# Table of films that contain cadmium: band gap, electron affinity, mean nearest-neighbour distance and ionisation energy

This table covers 19 films that contain cadmium. For each, the band gap, electron affinity, mean nearest-neighbour distance and ionisation energy were computed with PBE. Quantum ESPRESSO 7.5 was used.

```
crystal             crystal structure                     film  band gap (eV)  electron affinity (eV)  mean nearest-neighbour distance (Å)  ionisation energy (eV)
MgZn2CdO4(010)                     Cm                    6.8 Å           1.44                    4.40                                 1.96                     5.8
Cd4Te3Se(010)                      Cm                   11.5 Å           1.29                    4.13                                 2.75                     5.4
MgCdTe2(11-20)                   P3m1                    4.6 Å           2.53                    3.26                                 2.76                     5.8
Zn4CdSe5(11-20)                   R3m                    6.2 Å           1.76                    3.94                                 2.45                     5.7
Cd4PbSe5(100)                    Imm2                    4.4 Å           2.09                    3.56                                 2.63                     5.7
CdGeN2(11-20)                     R3m                    5.0 Å           0.36                    4.89                                 1.91                     5.3
ZnCd2Hg2Te5(11-20)                R3m                    6.9 Å           1.10                    4.04                                 2.77                     5.1
MgZn4CdO6(010)                     Cm                   10.0 Å           1.36                    4.99                                 1.97                     6.3
SrCdGeTe4(100)                  P-42m                    4.2 Å           1.26                    4.00                                 2.77                     5.3
Cd2HgTe2Se(100)                 I-4m2                    6.9 Å           0.97                    4.20                                 2.74                     5.2
CdS(10-10)                   wurtzite                   14.6 Å           1.34                    4.59                                 2.52                     5.9
CdF2(110)                    fluorite                    5.8 Å           2.63                    4.53                                 2.32                     7.2
MgZnCdO3(11-20)                  P3m1                    6.3 Å           0.98                    4.20                                 1.99                     5.2
V2Cd2O7(110)                     C2/m                    5.5 Å           2.53                    4.72                                 1.81                     7.2
Cd3Cl2F4(111)                       –  10 Å, Cl at the surface           2.83                    5.33                                 2.44                     8.2
Cd2As2O7(110)                    C2/m                   16.7 Å           1.73                    5.51                                 1.82                     7.2
Cd3TeSeS(100)                    Imm2                    6.6 Å           1.20                    4.17                                 2.62                     5.4
Zn4CdTe5(100)                   I-4m2                    6.6 Å           1.58                    3.60                                 2.66                     5.2
Zn2CdSe2S(010)                     Cm                    6.1 Å           1.80                    3.95                                 2.39                     5.8
```

Of all entries, the electron affinity of Cd2As2O7(110) is largest (5.51 eV). That of MgCdTe2(11-20) is smallest (3.26 eV). A tendency is seen between mean nearest-neighbour distance and electron affinity. Where the mean nearest-neighbour distance is larger, the electron affinity is mostly smaller.

Against this tendency, the electron affinity of Cd2HgTe2Se(100) (4.20 eV) is larger than that of Zn2CdSe2S(010) (3.95 eV), although Cd2HgTe2Se(100) has a larger mean nearest-neighbour distance (2.74 Å against 2.39 Å). Of these crystals, 7 contain tellurium. Their mean electron affinity is 3.91 eV. For the others, it is 4.55 eV.